### Sheets that contain germanium: ionisation energy, electron affinity and minimum direct gap

The table below lists the ionisation energy, electron affinity and minimum direct gap of 6 sheets that contain germanium, all calculated with LDA in Quantum ESPRESSO. The geometries come from an earlier relaxation with r2SCAN+rVV10.

| crystal | form | ionisation energy (eV) | electron affinity (eV) | minimum direct gap (eV) |
|---|---|---|---|---|
| Sc2Ge2Se5 | 2 layers | 6.0 | 5.2 | 0.8 |
| GeBi2Te4 | 2 layers | 5.2 | 4.5 | 0.7 |
| Ge2Sb2Se5 | single layer | 5.5 | 5.0 | 0.7 |
| GeS | 4 layers | 5.0 | 3.9 | 1.1 |
| Ge2Sb2S5 | parallel, S over Sb | 5.7 | 5.2 | 0.5 |
| Ge2TeSe | single layer | 4.6 | 3.7 | 0.9 |

At the top end of the ionisation energy range sits Sc2Ge2Se5 with 6.0 eV, and at the bottom end sits Ge2TeSe with 4.6 eV. On the whole, ionisation energy and electron affinity go together here: where the ionisation energy is higher, the electron affinity is usually larger too.